For 9 crystals of space group P6_3/mmc that contain oxygen, the band gap, mean nearest-neighbour distance and density were calculated with PBEsol using SIESTA 5.4.2. The results are given below. The mean atomic mass is not a calculated result but follows from the formula. Band gaps calculated with PBEsol are usually smaller than measured ones.

```
crystal  mean atomic mass (u)  band gap (eV)  mean nearest-neighbour distance (Å)  density (g/cm³)
AlCuO2                     31           1.98                                1.872              5.1
AlAuO2                     64           0.71                                1.974              9.5
GaAuO2                     75           0.00                                2.027             10.2
SrMnO3                     38           0.25                                2.051              5.5
InAuO2                     86           0.00                                2.085              9.6
LiNbO2                     33           1.66                                2.117              5.8
AgBiO2                     87           0.59                                2.140              7.8
NaTaO2                     59           1.35                                2.187              9.0
CdO                        64           0.00                                2.225              7.1
```

As a rule, though with exceptions, the crystals with a larger band gap have a lower mean atomic mass. AgBiO2 and CdO run against this tendency: AgBiO2 has the larger band gap (0.59 eV against 0.00 eV), yet its mean atomic mass is higher (87 u against 64 u). Crystals that contain gold, 3 in number, average a band gap of 0.24 eV. The rest average 0.97 eV.